I ran PBEsol calculations in VASP on 11 point defects in crystals that contain aluminium, and the table below collects their maximum gap near the Fermi level, maximum atomic spin moment and change in volume per atom.

| crystal | crystal structure | defect | max. gap near the Fermi level (eV) | max. spin moment of an atom (μB) | change in volume (%) |
|---|---|---|---|---|---|
| Al2SiO5 | P-1 | V-doped, cell of 32 atoms | 2.990 | 0.9 | 1.9 |
| AlGaO3 | C2/m | 16.7% Ti | 3.389 | 0.8 | 1.1 |
| Sc2AlInO6 | R3 | Ti-doped, cell of 40 atoms | 3.698 | 0.7 | -0.5 |
| ScAlGa2O6 | R3 | 8.33% N | 2.803 | 0.5 | 1.2 |
| KAlSiO4 | P6_3 | 4.17% N | 3.541 | 0.5 | 0.7 |
| Rb2KAlF6 | Fm-3m | Hg-doped, cell of 40 atoms | 3.630 | 0.5 | 0.7 |
| Al3InO6 | Cm | 8.33% N | 2.540 | 0.4 | 1.2 |
| ScAlGa2N4 | P-42m | 25% C | 1.587 | 0.3 | 2.9 |
| Sc5Al2N7 | I-4m2 | 7.14% C | 0.765 | 0.3 | 1.0 |
| AlPO4 | I-4 | Sn-doped, cell of 30 atoms | 3.041 | 0.3 | 2.8 |
| ScAl5N6 | Cm | C-doped, cell of 36 atoms | 3.075 | 0.3 | 0.8 |

The maximum gap near the Fermi level is largest for Ti-doped Sc2AlInO6 and smallest for Sc5Al2N7 with 7.14% C, at 3.698 eV and 0.765 eV respectively. Where the change in volume per atom is larger, the maximum gap near the Fermi level is usually smaller.

Sn-doped AlPO4 and Sc5Al2N7 with 7.14% C do not fit the tendency. With 2.8 % against 1.0 %, Sn-doped AlPO4 has the larger change in volume per atom, while its maximum gap near the Fermi level of 3.041 eV is larger than the 0.765 eV of Sc5Al2N7 with 7.14% C. The 3 crystals that contain nitrogen have a mean maximum gap near the Fermi level of 1.809 eV. The others average 3.204 eV.